For 12 films that contain cadmium, the work function and density of states near the Fermi level were calculated with PBEsol, using VASP. The results are given in the following table. Before these calculations, the structures were relaxed with PBE, which is not the method used here.

| crystal | crystal structure | film | work function (eV) | DOS within 0.2 eV of the Fermi level (states/eV per atom) |
|---|---|---|---|---|
| CdRh2Pb3(110) | Fmm2 | 10.0 Å | 4.12 | 0.71 |
| Sc2Hf3Cd3(0001) | – | 10 Å, Cd at the surface | 4.03 | 0.97 |
| Cd2AgAu(111) | – | 7 Å, Cd at the surface | 4.28 | 0.33 |
| Zr2Cd3Ir3(111) | – | 9 Å, Cd at the surface | 4.27 | 0.53 |
| Na2CdPb(110) | F-43m | 5.3 Å | 2.84 | 0.22 |
| Cd2Ni3Sn2(110) | C2/m | 8.0 Å | 4.15 | 0.67 |
| CdNiSe2(11-20) | R3m | 4.1 Å | 5.20 | 0.75 |
| SrCdFeO4(001) | – | 12 Å, Cd at the surface | 4.63 | 0.28 |
| Cd2Ag15Pd3(100) | – | 10 Å, Cd at the surface | 4.28 | 0.35 |
| CdCo2Si(110) | P4/mmm | 5.9 Å | 4.55 | 1.23 |
| CdCu2Sn(11-20) | P-6m2 | 8.4 Å | 4.37 | 0.49 |
| MgCd(110) | Pmma | 4.1 Å | 3.67 | 0.50 |

The density of states near the Fermi level ranges from 0.22 states/eV per atom for Na2CdPb(110) to 1.23 states/eV per atom for CdCo2Si(110). The values of the density of states near the Fermi level and of the work function appear unrelated in this table.